Calculated minimum direct gap, mean nearest-neighbour distance and density of crystals of two elements

This table gives calculated minimum direct gap, mean nearest-neighbour distance and density for 17 crystals of two elements. The method is TPSS, and the program is VASP. Mean atomic masses are given by the formula of each crystal and are not results of the calculations.

| crystal | minimum direct gap (eV) | mean atomic mass (u) | mean nearest-neighbour distance (Å) | density (g/cm³) |
|---|---|---|---|---|
| HfO2 (P4_2/nmc) | 4.78 | 70 | 2.07 | 10.57 |
| PtS (P4_2/mmc) | 0.50 | 114 | 2.33 | 9.96 |
| SnO2 (fluorite) | 1.57 | 50 | 2.21 | 7.57 |
| La2O3 (P-3m1) | 4.11 | 65 | 2.44 | 6.60 |
| ZrO2 (fluorite) | 3.85 | 41 | 2.21 | 6.15 |
| GaN (zinc blende) | 1.55 | 42 | 1.96 | 5.98 |
| InI (CsCl type) | 1.13 | 121 | 3.61 | 5.52 |
| ZnSe (wurtzite) | 1.46 | 72 | 2.47 | 5.14 |
| BaO (P6_3/mmc) | 2.65 | 77 | 2.62 | 5.11 |
| RbI (CsCl type) | 3.92 | 106 | 3.89 | 3.89 |
| RbBr (CsCl type) | 4.45 | 83 | 3.63 | 3.71 |
| SrS (rock salt) | 3.05 | 60 | 3.03 | 3.58 |
| BaCl2 (fluorite) | 6.00 | 69 | 3.18 | 3.48 |
| SiC3 (R3m) | 3.08 | 16 | 1.65 | 3.26 |
| SrC2 (I4/mmm) | 2.61 | 37 | 1.76 | 3.22 |
| Si3Ge (P3m1) | 0.82 | 39 | 2.37 | 3.16 |
| SiO2 (P6_222) | 6.14 | 20 | 1.62 | 2.38 |

RbI has the largest mean nearest-neighbour distance in the table, 3.89 Å, and SiO2 has the smallest, at 1.62 Å. In general, the mean atomic mass is higher where the mean nearest-neighbour distance is larger, though not in every case. Compare BaCl2 with PtS: a larger mean nearest-neighbour distance for BaCl2 (3.18 Å against 2.33 Å) comes with a lower mean atomic mass (69 u against 114 u). With almost equal mean nearest-neighbour distances (2.33 Å and 2.37 Å), PtS and Si3Ge still differ clearly in mean atomic mass, at 114 u and 39 u.